**Crystals of three elements: effective electron mass, minimum direct gap and effective hole mass**

The following table contains calculated effective electron mass, minimum direct gap and effective hole mass for 9 crystals of three elements. The calculations used PBEsol as implemented in Quantum ESPRESSO 7.5. The structures used here had been relaxed previously with a separate method, LDA.

```
crystal           electron mass (mₑ)  minimum direct gap (eV)  hole mass (mₑ)
Al2SbAs (R3m)                   0.11                    0.555            0.20
ScIn5N6 (P31m)                  0.13                    0.721            0.37
Ga4InN5 (R3m)                   0.12                    0.724            0.43
Mg3ZnSe4 (P3m1)                 0.16                    1.955            0.43
Tl2TeCl6 (Fm-3m)                0.43                    2.448            7.04
AlInO3 (R3c)                    0.30                    2.635            2.74
Mg3ZnS4 (P3m1)                  0.23                    2.731            0.59
ScInN2 (R-3m)                   0.71                    2.749            0.40
LiAlO2 (R-3m)                   0.54                    6.872            1.70
```

A larger effective electron mass tends to accompany a larger minimum direct gap, though not in every case. Contrary to this tendency, the minimum direct gap of Tl2TeCl6 (2.448 eV) is smaller than that of Mg3ZnS4 (2.731 eV), even though the effective electron mass of Tl2TeCl6 (0.43 mₑ) is larger than that of Mg3ZnS4 (0.23 mₑ). The effective electron mass ranges from 0.11 mₑ for Al2SbAs to 0.71 mₑ for ScInN2.